Using GPAW with LDA, the elastic constant C11, Young's modulus and density were calculated for 12 crystals of space group Fm-3m. The table shows the results.

```
crystal,C11 (GPa),Young's modulus (GPa),density (g/cm³)
Li3Ag,34,24,3.49
Li3Au,44,31,6.27
Ba2TaSbO6,279,166,7.53
Cs2TeCl6,29,25,3.98
Li3Mg,23,19,0.99
Cs2NaBiF6,85,57,5.71
K2TeCl6,34,27,3.00
Rb2TeCl6,33,27,3.54
Li3Ga,42,48,2.52
Li6MgCl8,67,58,2.33
Ba2NbAlO6,299,282,6.67
NbAlPb2O6,317,262,9.01
```

On the whole, the density is higher where the elastic constant C11 is higher. Against this tendency, Li6MgCl8 has a higher elastic constant C11 than Cs2TeCl6 (67 GPa against 29 GPa) and still a lower density (2.33 g/cm³ against 3.98 g/cm³).

Likewise, Li3Ga does not fit the pattern when set beside Rb2TeCl6. Its elastic constant C11 is higher (42 GPa against 33 GPa), yet the density of Li3Ga is lower than that of Rb2TeCl6, 2.52 g/cm³ against 3.54 g/cm³. For K2TeCl6 3.00 g/cm³, Rb2TeCl6 3.54 g/cm³, Cs2TeCl6 3.98 g/cm³, where a single element moves down its group, the density rises every time.